# Crystals of space group I-42d: electronic permittivity and lattice parameter a

Calculated with r2SCAN+D3(BJ)-ATM in the unnamed code: electronic permittivity and lattice parameter a of 8 crystals of space group I-42d. The mean atomic mass is not a calculated result. It follows from the formula.

```
crystal  electronic relative permittivity   a (Å)  mean atomic mass (u)
Ga2SbP                             12.082  5.7724                 73.05
Ga2AsP                             10.246  5.5380                 61.34
AgGaS2                              6.251  5.7356                 60.43
CdSiP2                              9.585  5.6740                 50.61
AlAgS2                              5.287  5.7091                 49.74
MgGeN2                              4.707  4.6720                 31.24
MgSiP2                              7.713  5.7065                 28.58
CO2                                 3.090  3.9007                 14.67
```

12.082 for Ga2SbP is the highest electronic permittivity listed. The lowest is 3.090, for CO2. As a rule, where the electronic permittivity is higher, the mean atomic mass is higher too.

MgSiP2 and AlAgS2 go against this. MgSiP2 has the higher electronic permittivity (7.713 against 5.287), yet its mean atomic mass is lower: 28.58 u against 49.74 u. Mean electronic permittivity: 9.907 for the 4 crystals that contain phosphorus, 4.834 for the others.